Calculated band gaps of crystals of three elements

To get a feel for how such data can be read, we start from a table of 7 crystals of three elements. Their band gaps were calculated with WC in FLEUR. It is important to know that the atomic positions and cell shapes came from an earlier relaxation with PBEsol. One column needs no calculation at all: the mean atomic mass comes straight from the formula of each crystal.

| crystal | structure | band gap (eV) | mean atomic mass (u) |
|---|---|---|---|
| AlGaO3 | R3c | 3.869 | 28.9 |
| Al2GaSb3 | P3m1 | 0.449 | 81.5 |
| SiGe4Sn3 | P3m1 | 0.000 | 84.3 |
| AlB3P4 | P-43m | 0.837 | 22.9 |
| Zr3TiO8 | R-3m | 2.016 | 37.5 |
| Ba2HgBi2 | Ibam | 0.000 | 178.6 |
| TiAuPd | Cmmm | 0.000 | 117.1 |

In most cases, the crystal with the higher mean atomic mass of a pair is also the one whose band gap is smaller, so one property tends to fall as the other rises. We should not expect the rule to hold for every pair. For AlGaO3 and AlB3P4, the mean atomic mass values are 28.9 u and 22.9 u, so AlGaO3 has the higher one, but the band gap values are 3.869 eV and 0.837 eV, and the band gap of AlGaO3 is larger. It can also help to split the table into groups. The 3 crystals that contain aluminium have a mean band gap of 1.718 eV, while the rest have a mean of 0.504 eV.